Crystals of space group Pm that contain silicon and their calculated Young's modulus, transverse speed of sound, bulk modulus and density

For 14 crystals of space group Pm that contain silicon, the table gives the Young's modulus, transverse speed of sound, bulk modulus and density as obtained from MACE-MPA-0 calculations carried out with MACE 0.3.16.

| crystal | Young's modulus (GPa) | transverse speed of sound (km/s) | bulk modulus (GPa) | density (g/cm³) |
|---|---|---|---|---|
| ZrTiV2Co4Si4 | 223 | 3.70 | 190 | 6.23 |
| Si5SnN8 | 224 | 4.76 | 176 | 3.83 |
| Ti2V2Si3Ge | 225 | 4.19 | 143 | 5.18 |
| Ti4Ni3RuSi4 | 207 | 3.68 | 166 | 5.91 |
| NiPdPt6Si8 | 180 | 2.48 | 180 | 10.95 |
| NiPt3Si4 | 188 | 2.56 | 179 | 10.84 |
| ZrPt7Si8 | 139 | 2.14 | 172 | 11.08 |
| NiPd3Si2Ge2 | 140 | 2.56 | 129 | 8.08 |
| VCo3Ni2SiGe2 | 140 | 2.52 | 178 | 8.02 |
| Co3NiSi2 | 256 | 3.59 | 225 | 7.57 |
| PtIr3Si2Ge2 | 212 | 2.47 | 196 | 13.14 |
| ZrTi3Si2Ge2 | 214 | 3.89 | 150 | 5.61 |
| HfTi2NiSi4 | 141 | 2.88 | 153 | 6.32 |
| VNi3Si4 | 156 | 3.24 | 143 | 5.63 |

The density ranges from 3.83 g/cm³ for Si5SnN8 to 13.14 g/cm³ for PtIr3Si2Ge2. Crystals with a higher transverse speed of sound tend to have a lower density, although the trend is not without exceptions. ZrTiV2Co4Si4 and VNi3Si4 go against this trend. ZrTiV2Co4Si4 has the higher transverse speed of sound of the two (3.70 km/s against 3.24 km/s), yet its density, 6.23 g/cm³, is higher than that of VNi3Si4, 5.63 g/cm³. Among the entries, 4 crystals contain platinum. Their density averages 11.50 g/cm³, while the others average 6.24 g/cm³.